**Films with (010) faces, ionisation energy and band gap from calculation**

The table lists the calculated ionisation energy and band gap of 6 films with (010) faces, obtained with PBEsol+D3 in SIESTA. Structural relaxation preceded the calculations and was done with r2SCAN.

```
crystal           crystal structure    film  ionisation energy (eV)  band gap (eV)
Al2PN(010)                       Cm  15.6 Å                    5.37           2.24
La3SiI5(010)                    P-1   8.7 Å                    4.03           0.56
GaIn4Sb3As2(010)                 Cm   6.7 Å                    4.68           0.31
LaAsTe(010)                    Pnma   4.1 Å                    4.98           0.43
Zn5HgTe6(010)                    Cm  19.5 Å                    5.12           1.28
Mg3ZnCd2Te6(010)                 Cm   6.8 Å                    5.38           2.06
```

Of the crystals listed, Al2PN(010) has the largest band gap (2.24 eV) and GaIn4Sb3As2(010) the smallest band gap (0.31 eV). Band gap and ionisation energy tend to rise together, a larger band gap mostly going with a higher ionisation energy. The tendency does not hold for Al2PN(010) and Mg3ZnCd2Te6(010): the band gap of Al2PN(010) is larger (2.24 eV against 2.06 eV), while its ionisation energy is lower (5.37 eV against 5.38 eV).